## Crystals that contain tantalum: elastic constant C12, elastic constant C33 and density

Each of the 7 crystals that contain tantalum below appears with its elastic constant C12, elastic constant C33 and density. The values come from calculations with rev-vdW-DF2 in CP2K 2026.2.

| crystal | structure | C12 (GPa) | C33 (GPa) | density (g/cm³) |
|---|---|---|---|---|
| TaSe2 | CdI2 type | 26 | 46.5 | 8.433 |
| TaNbN | P4/nmm | 173 | 404.6 | 12.246 |
| TaAs | I4_1md | 153 | 238.0 | 12.087 |
| TaPtSnS6 | P3m1 | 45 | 38.4 | 6.220 |
| TaCdSe2 | P-6m2 | 27 | 70.6 | 7.900 |
| TaWSe2S2 | P-6m2 | 50 | 53.8 | 8.067 |
| HfTaSe4 | P-6m2 | 60 | 42.8 | 8.062 |

The density ranges from 6.220 g/cm³ for TaPtSnS6 to 12.246 g/cm³ for TaNbN. The density and the elastic constant C33 mostly rise together in this table. Compare TaSe2 with TaCdSe2: the density of TaSe2, 8.433 g/cm³, exceeds that of TaCdSe2, 7.900 g/cm³, yet the elastic constant C33 of TaSe2, 46.5 GPa, is lower than the 70.6 GPa of TaCdSe2. The 4 crystals that contain selenium have a mean density of 8.116 g/cm³, the others one of 10.184 g/cm³. With almost equal density (12.246 g/cm³ for TaNbN, 12.087 g/cm³ for TaAs), the two crystals still reach quite different values of elastic constant C33, 404.6 GPa and 238.0 GPa.